We look at 8 point defects in crystals that contain copper in this table. The columns hold the defect formation energy and maximum shift of a host atom. Every value was calculated with MACE using MACE-MPA-0.

```json
[
  {"crystal": "Al3Cu2", "crystal structure": "P-3m1", "defect": "O interstitial, cell of 31 atoms", "defect formation energy (eV)": -2.772, "max. shift of a host atom (Å)": 0.44},
  {"crystal": "AlInCu2O4", "crystal structure": "R-3m", "defect": "Al-on-In antisite, cell of 32 atoms", "defect formation energy (eV)": -3.958, "max. shift of a host atom (Å)": 0.20},
  {"crystal": "CuSnO2", "crystal structure": "Pm", "defect": "Cu vacancy (site 1 of 3), cell of 23 atoms", "defect formation energy (eV)": 1.050, "max. shift of a host atom (Å)": 0.32},
  {"crystal": "GaInCu2S4", "crystal structure": "I-4", "defect": "In vacancy, cell of 31 atoms", "defect formation energy (eV)": 2.423, "max. shift of a host atom (Å)": 0.13},
  {"crystal": "NiCu7", "crystal structure": "Fm-3m", "defect": "Ni-on-Cu antisite (next to 12 Cu), cell of 32 atoms", "defect formation energy (eV)": 0.072, "max. shift of a host atom (Å)": 0.01},
  {"crystal": "CoCu6Pt", "crystal structure": "P4/mmm", "defect": "Cu-on-Pt antisite, cell of 32 atoms", "defect formation energy (eV)": 0.520, "max. shift of a host atom (Å)": 0.04},
  {"crystal": "NaLiCu2O4", "crystal structure": "P-1", "defect": "Cu vacancy (site 1 of 2), cell of 23 atoms", "defect formation energy (eV)": 4.000, "max. shift of a host atom (Å)": 0.95},
  {"crystal": "YTaCu2Si4", "crystal structure": "P4mm", "defect": "Cu-on-Ta antisite, cell of 32 atoms", "defect formation energy (eV)": 2.274, "max. shift of a host atom (Å)": 0.15}
]
```

Start with the extremes. The Cu vacancy in NaLiCu2O4 has the largest maximum shift of a host atom in the table, at 0.95 Å. The Ni-on-Cu antisite in NiCu7 has the smallest, at 0.01 Å. Look at the maximum shift of a host atom and defect formation energy columns side by side. No clear trend appears in this set. These are neutral defects. Their energies are given for atoms exchanged with the pure elements.